Mean nearest-neighbour distance and bulk modulus of crystals of three elements

This brief collects calculated values of mean nearest-neighbour distance and bulk modulus for 10 crystals of three elements. All calculations were done with vdW-DF3-opt2 in Quantum ESPRESSO 7.5.

```
crystal      structure  mean nearest-neighbour distance (Å)  bulk modulus (GPa)
Zr2CN           P4/mmm                                2.315                 246
PtIrSi    half-Heusler                                2.448                 245
PdPtSi    half-Heusler                                2.469                 194
ZnCuO2          P4/mmm                                2.119                 188
ScAlO3             R3c                                1.919                 186
TiPtGe    half-Heusler                                2.574                 160
InNiSb    half-Heusler                                2.703                  87
GaAgSe2          P-4m2                                2.501                  55
Ca3SnSe4         Pm-3m                                2.959                  53
GaAgTe2          P-4m2                                2.703                  45
```

- Of all entries, ScAlO3 shows the smallest mean nearest-neighbour distance, 1.919 Å, while Ca3SnSe4 shows the largest, 2.959 Å.
- As a rule, the mean nearest-neighbour distance is smaller where the bulk modulus is higher, though the trend is not strict.
- Compare PtIrSi with ScAlO3: the bulk modulus is 245 GPa for PtIrSi and 186 GPa for ScAlO3, so PtIrSi has the higher bulk modulus. Its mean nearest-neighbour distance, however, is larger, 2.448 Å against 1.919 Å.